For 10 crystals that contain germanium, the mean nearest-neighbour distances were calculated with r2SCAN+SOC using the unnamed plane-wave code, and the results are gathered in the following table. Unlike the other columns, the mean atomic mass is not calculated but simply follows from the formula of each crystal.

```
crystal       structure  mean atomic mass (u)  mean nearest-neighbour distance (Å)
MgSi2GeN4           I-4                  26.1                                 1.87
SiGeN2            I-42d                  32.2                                 1.90
GeC              P6_3mc                  42.3                                 1.98
Nb2GeC         P6_3/mmc                  67.6                                 2.34
Pd4SiGe3         P2_1/m                  84.0                                 2.48
Ge2Sn3C            P3m1                  85.6                                 2.43
SiGe6Sn5           P31m                  88.1                                 2.54
Pd3Ge            I4/mcm                  98.0                                 2.54
TiPtGe     half-Heusler                 105.2                                 2.57
Pt3Ge            I4/mcm                 164.5                                 2.56
```

As a rough tendency, rather than a strict rule, the mean atomic mass is higher for those crystals whose mean nearest-neighbour distance is larger. Pd4SiGe3 runs against this tendency: its mean nearest-neighbour distance of 2.48 Å is larger than that of Ge2Sn3C (2.43 Å), yet its mean atomic mass, 84.0 u, is lower than the 85.6 u found for Ge2Sn3C. Although the mean nearest-neighbour distance of Pd3Ge (2.54 Å) is almost identical to that of Pt3Ge (2.56 Å), the two differ markedly in mean atomic mass, with 98.0 u against 164.5 u.